Molybdenum-doped crystals: distance to the site's neighbours, gap between filled and empty levels and substitution energy

What follows is a table of 10 molybdenum-doped crystals. For each, the distance to the site's neighbours, gap between filled and empty levels and substitution energy come from calculations with r2SCAN, carried out in the unnamed code.

| crystal | crystal structure | defect | mean distance to neighbours (Å) | gap between filled and empty levels (eV) | substitution energy (eV) |
|---|---|---|---|---|---|
| Mg3Nb6O11 | P-3m1 | Mo-doped, cell of 40 atoms | 2.14 | 0.20 | 1.48 |
| TaNb2N3 | Cm | Mo-doped, cell of 36 atoms | 2.22 | 0.00 | 1.93 |
| Nb2Cu3O8 | P-1 | Mo-doped, cell of 26 atoms | 1.96 | 0.00 | 2.38 |
| Mg2TaN3 | C2/m | Mo-doped, cell of 36 atoms | 2.11 | 0.00 | 3.12 |
| ZnO | wurtzite | Mo-doped, cell of 36 atoms | 1.98 | 0.00 | 3.27 |
| ZnS | P6_3mc | Mo-doped, cell of 48 atoms | 2.35 | 0.63 | 3.57 |
| YTaO4 | C2/c | Mo-doped, cell of 24 atoms | 1.87 | 0.69 | 3.84 |
| SiC | P6_3mc | Mo-doped, cell of 48 atoms | 2.03 | 0.51 | 3.97 |
| MgTe | wurtzite | Mo-doped, cell of 48 atoms | 2.81 | 0.53 | 4.27 |
| ZrO2 | P2_1/c | Mo-doped, cell of 24 atoms | 2.11 | 1.70 | 5.67 |

If we separate the 3 crystals that contain niobium from the rest, the mean gap between filled and empty levels comes to 0.07 eV for that group and 0.58 eV for the others. There is a general tendency in the table for a larger gap between filled and empty levels to go along with a higher substitution energy. One exception is Mo-doped Mg3Nb6O11. Its gap between filled and empty levels of 0.20 eV is larger than the 0.00 eV of Mo-doped Mg2TaN3, but its substitution energy, at 1.48 eV, is lower than that of Mo-doped Mg2TaN3, at 3.12 eV.

Each defect here is neutral, and its energy is defined with respect to the pure elements, with which atoms are exchanged.